For 12 crystals that contain lithium, the maximum zone-centre phonon frequency without LO shift, density, electronic permittivity and minimum optical phonon frequency were calculated with PBEsol using Quantum ESPRESSO 7.5, and the results are collected in the table below.

| crystal | max. phonon at Γ, no LO shift (cm⁻¹) | density (g/cm³) | electronic relative permittivity | min. optical phonon at Γ (cm⁻¹) |
|---|---|---|---|---|
| LiN3 (R-3m) | 2239.09 | 1.864 | 2.82 | 110.9 |
| Cs2LiIrC6N6 (Fm-3m) | 2226.54 | 3.387 | 2.74 | -54.2 |
| Li2CO3 (C2/c) | 1480.82 | 2.107 | 2.44 | 92.8 |
| LiBO2 (P2_1/c) | 1468.52 | 2.217 | 2.63 | 96.4 |
| LiNO2 (Imm2) | 1353.17 | 2.170 | 2.79 | 132.5 |
| Li2WO4 (spinel) | 931.29 | 5.807 | 3.42 | 94.1 |
| LiTaO3 (Cmcm) | 884.86 | 5.623 | 3.25 | 69.0 |
| Li2ZrO3 (C2/c) | 721.25 | 4.237 | 4.20 | 103.0 |
| Li6I3N (P-3m1) | 695.81 | 3.760 | 4.75 | 44.3 |
| Li8SnO6 (R-3) | 631.73 | 3.430 | 3.31 | 193.3 |
| Li8PbO6 (R-3) | 609.70 | 4.323 | 3.68 | 169.1 |
| LiBr (wurtzite) | 336.56 | 2.945 | 2.84 | 42.6 |

A tendency can be observed for the electronic permittivity to be lower in crystals whose maximum zone-centre phonon frequency without LO shift is higher, though not without exceptions. Compared with LiBr, Li2ZrO3 has the higher maximum zone-centre phonon frequency without LO shift (721.25 cm⁻¹ against 336.56 cm⁻¹) and nevertheless the higher electronic permittivity (4.20 against 2.84), contrary to the tendency. The same irregularity appears for LiN3 relative to LiBO2. Here LiN3 has the higher maximum zone-centre phonon frequency without LO shift of the two, with 2239.09 cm⁻¹ against 1468.52 cm⁻¹, and yet its electronic permittivity is higher, amounting to 2.82 as against 2.63 for LiBO2. The maximum zone-centre phonon frequency without LO shift ranges from 336.56 cm⁻¹ for LiBr to 2239.09 cm⁻¹ for LiN3. A mean maximum zone-centre phonon frequency without LO shift of 1628.65 cm⁻¹ is found for the 4 crystals that contain nitrogen, compared with 883.09 cm⁻¹ for the rest of the table.

Where a frequency in this table is listed as negative, it represents an imaginary mode. Such a mode implies that the structure cannot be stable in its present form.